## Films with (010) faces: calculated density of states near the Fermi level and work function

We calculate the density of states near the Fermi level and work function of 11 films with (010) faces with LDA, using SIESTA, and collect the results in the table below. All calculations use geometries relaxed beforehand with PBE.

| crystal | crystal structure | film | DOS within 0.2 eV of the Fermi level (states/eV per atom) | work function (eV) |
|---|---|---|---|---|
| CoWP(010) | Pnma | 5.6 Å | 0.94 | 4.97 |
| HfWO4(010) | Cmmm | 14.0 Å | 0.70 | 3.92 |
| TaMo(010) | Cmmm | 9.3 Å | 0.81 | 4.49 |
| TaNb3O8(010) | Cmmm | 3.5 Å | 0.61 | 5.68 |
| CoReP(010) | Pnma | 7.6 Å | 0.95 | 5.19 |
| VBiN2F2(010) | Cmmm | 11.3 Å | 0.60 | 5.01 |
| ScNbSi2(010) | Pmc2_1 | 15.6 Å | 0.55 | 3.59 |
| NiPtGe2(010) | P2_1/m | 5.5 Å | 0.56 | 4.76 |
| Zr2SiGe(010) | P2_1/m | 3.9 Å | 0.74 | 3.86 |
| TiNbB2(010) | Amm2 | 4.9 Å | 0.99 | 3.76 |
| LiZrNbCu(010) | Pmm2 | 10.9 Å | 0.91 | 3.66 |

TaNb3O8(010) has the largest work function in the table, 5.68 eV, and ScNbSi2(010) has the smallest, 3.59 eV. The work function goes up and down with no clear dependence on the density of states near the Fermi level. ScNbSi2(010) (0.55 states/eV per atom) and NiPtGe2(010) (0.56 states/eV per atom) hardly differ in density of states near the Fermi level. Their work function values, 3.59 eV and 4.76 eV, differ clearly.